## Crystals of space group P6_3mc: calculated band gap on the k-point mesh and net spin moment per atom

For 11 crystals of space group P6_3mc, the band gap on the k-point mesh and net spin moment per atom listed here were calculated with r2SCAN, using VASP. The crystal structures had been relaxed with PBE+U before these calculations. A gap below 0.1 eV counts as zero. The mean atomic mass in the table is not a result of the calculations but follows from the formula.

```json
[
  {"crystal": "MnTl6O4", "mean atomic mass (u)": 122, "gap on the k-point mesh (eV)": 0.77, "net moment per atom (μB)": 0.46},
  {"crystal": "MnBi4O8", "mean atomic mass (u)": 78, "gap on the k-point mesh (eV)": 0.00, "net moment per atom (μB)": 0.23},
  {"crystal": "CoAg6O4", "mean atomic mass (u)": 70, "gap on the k-point mesh (eV)": 0.00, "net moment per atom (μB)": 0.29},
  {"crystal": "Sr3Mn2WO9", "mean atomic mass (u)": 47, "gap on the k-point mesh (eV)": 0.80, "net moment per atom (μB)": 0.53},
  {"crystal": "RbFe4SbO7", "mean atomic mass (u)": 42, "gap on the k-point mesh (eV)": 0.00, "net moment per atom (μB)": 0.00},
  {"crystal": "Na2TaMn3O8", "mean atomic mass (u)": 37, "gap on the k-point mesh (eV)": 0.00, "net moment per atom (μB)": 0.86},
  {"crystal": "ZnCr3CdO8", "mean atomic mass (u)": 36, "gap on the k-point mesh (eV)": 0.21, "net moment per atom (μB)": 0.46},
  {"crystal": "Cr3AgF10", "mean atomic mass (u)": 32, "gap on the k-point mesh (eV)": 2.45, "net moment per atom (μB)": 0.64},
  {"crystal": "K3Na3MnO4", "mean atomic mass (u)": 28, "gap on the k-point mesh (eV)": 1.16, "net moment per atom (μB)": 0.00},
  {"crystal": "KV3F10", "mean atomic mass (u)": 27, "gap on the k-point mesh (eV)": 1.23, "net moment per atom (μB)": 0.43},
  {"crystal": "Na3Li3MnO4", "mean atomic mass (u)": 19, "gap on the k-point mesh (eV)": 1.75, "net moment per atom (μB)": 0.46}
]
```

Crystals with a higher mean atomic mass mostly have a smaller band gap on the k-point mesh. For MnTl6O4, the mean atomic mass of 122 u exceeds the 42 u of RbFe4SbO7, yet its band gap on the k-point mesh is larger, 0.77 eV against 0.00 eV, contrary to the trend. In the comparison of Sr3Mn2WO9 with Na2TaMn3O8, the tendency is also broken. Here Sr3Mn2WO9 shows the higher mean atomic mass, 47 u as opposed to 37 u, but a band gap on the k-point mesh of 0.80 eV that is larger than the 0.00 eV of Na2TaMn3O8.